### Densities of states near the Fermi level of crystals that contain zinc: Calculated Values

This table covers 9 crystals that contain zinc. Their densities of states near the Fermi level come from LDA calculations run in GPAW 26.7.0. The geometries used here were relaxed with rev-vdW-DF2 in an earlier step. The mean atomic mass comes from the chemical formula, not from the calculations.

| crystal | structure | DOS within 0.2 eV of the Fermi level (states/eV per atom) | mean atomic mass (u) |
|---|---|---|---|
| ZnCu2SnO4 | P4mm | 0.307 | 47 |
| ZnCu3S4 | P4mm | 0.369 | 48 |
| ZnCdO2 | P4/mmm | 0.082 | 52 |
| ZnCdPBr | R3m | 0.132 | 72 |
| Zn2TeSe | C2/m | 0.280 | 84 |
| ZnSnSe2 | Imma | 0.281 | 86 |
| Zn3CrTl2Se4 | P-4m2 | 0.439 | 97 |
| ZnSnTeSe | R3m | 0.096 | 98 |
| ZnPbBiBr | P-6m2 | 0.289 | 140 |

The highest density of states near the Fermi level in the table belongs to Zn3CrTl2Se4, at 0.439 states/eV per atom, and the lowest to ZnCdO2, at 0.082 states/eV per atom. The density of states near the Fermi level does not follow the mean atomic mass in any clear way here.